**Films that contain gallium: minimum direct gap, ionisation energy and electron affinity**

We run PBEsol calculations in GPAW on 10 films that contain gallium and collect their minimum direct gap, ionisation energy and electron affinity in the table below. We don't relax the structures in these runs. That step uses PBE, a different method, and happens first.

```
crystal            crystal structure    film  minimum direct gap (eV)  ionisation energy (eV)  electron affinity (eV)
AlGaO3(0001)                     R-3  13.4 Å                    3.534                   6.538                   3.004
ScAl2Ga3N6(10-10)               P31m   9.8 Å                    2.211                   6.017                   3.811
Al3Ga2As3P2(100)                Imm2   4.0 Å                    1.959                   5.547                   3.592
GaInAs2(11-20)                   R3m   4.2 Å                    1.685                   5.253                   3.745
Ga2SbP(100)                   Pmn2_1   4.1 Å                    1.610                   5.417                   3.807
AlGaIn2P4(11-20)                P3m1  10.1 Å                    1.552                   5.374                   3.861
GaInO3(0001)                     R-3  19.1 Å                    1.514                   6.248                   4.753
GaInN2(11-20)                    R3m  10.2 Å                    0.674                   5.370                   4.741
Ga3SbAsP(100)                   Imm2   8.2 Å                    0.669                   4.623                   3.954
AlGa3AsP3(010)                    Cm   5.9 Å                    0.531                   5.387                   4.943
```

If we scan the minimum direct gap column, AlGaO3(0001) comes out on top and AlGa3AsP3(010) ends up at the bottom. The table shows a clear tendency. Crystals whose minimum direct gap is larger mostly have an electron affinity that is smaller. ScAl2Ga3N6(10-10) breaks this: its minimum direct gap is 2.211 eV against 1.685 eV for GaInAs2(11-20), so it has the larger minimum direct gap, yet its electron affinity of 3.811 eV is larger than the 3.745 eV of GaInAs2(11-20).